## Calculated density and volume per atom of crystals that contain selenium

For 15 crystals that contain selenium, we calculated the density and volume per atom with MACE-MPA-0 as implemented in MACE 0.3.16.

```
crystal             density (g/cm³)  volume per atom (Å³)
NaLiNb2Se6 (R32)                4.7                  24.2
MgZnCd2TeSe3 (P1)               4.8                  29.2
Ba3GeSe4 (Pm-3m)                4.9                  34.2
In4Se2SBr (Cm)                  4.9                  30.8
Cd2SeS (Pmc2_1)                 4.9                  28.2
Mg2Hg2Te3Se (Pmm2)              5.5                  34.1
BaCdSeO (Pm)                    5.6                  25.3
Cr3Ag2TeSeS5 (P3)               5.7                  18.0
Ge2SnSe3 (P-3m1)                5.7                  24.2
TeSe3 (P4/mmm)                  5.9                  25.6
ZrHfSe4 (Cmmm)                  6.0                  26.9
La8Te3Se3N4 (Pm)                6.0                  27.3
Cu2HgSiTe3Se (Cm)               6.1                  27.7
Sn4Te3Se (P4/mmm)               6.2                  31.5
TaTl3Se4 (I-43m)                7.4                  31.2
```

In this table, the density and the volume per atom show no clear relation. Density is obtained as the mean atomic mass over the volume per atom. For masses in u and volumes in Å³, the conversion factor to g/cm³ is 1.6605. These calculations do not establish that every crystal considered here can be made. Some are known only on paper.